### Values of formation energy, mean nearest-neighbour distance and density in crystals that contain ruthenium

For 9 crystals that contain ruthenium, the table reports the formation energy, mean nearest-neighbour distance and density as calculated with PET-OMat-S+D3(BJ) in UPET. The mean atomic mass does not come from the calculations. It follows from the formula.

```
crystal   structure  formation energy (eV/atom)  mean atomic mass (u)  mean nearest-neighbour distance (Å)  density (g/cm³)
NiRuGe2      Pmn2_1                      −0.314                 76.26                                2.407            9.038
Ru4SiGe3         R3                      −0.405                 81.28                                2.426            9.775
Ga2Ru          Fddd                      −0.410                 80.17                                2.564            9.514
RuSe2          Pnnm                      −0.445                 86.34                                2.446            7.897
AlGaRu         Fdd2                      −0.560                 65.92                                2.566            7.964
Al3GaRu2         C2                      −0.620                 58.80                                2.564            7.137
Ru2Si3        P-4c2                      −0.645                 57.28                                2.318            7.009
Al2Ru          Fddd                      −0.684                 51.68                                2.568            6.295
ZrRuN2         R-3m                      −0.905                 55.08                                2.180            8.755
```

The mean atomic mass and the formation energy mostly rise together: a higher mean atomic mass usually comes with a higher formation energy. Against the trend, the formation energy of RuSe2 is lower than that of NiRuGe2, −0.445 eV/atom against −0.314 eV/atom, although its mean atomic mass is higher, 86.34 u against 76.26 u. NiRuGe2 shows the highest formation energy in the table, at −0.314 eV/atom, while ZrRuN2 shows the lowest formation energy, at −0.905 eV/atom.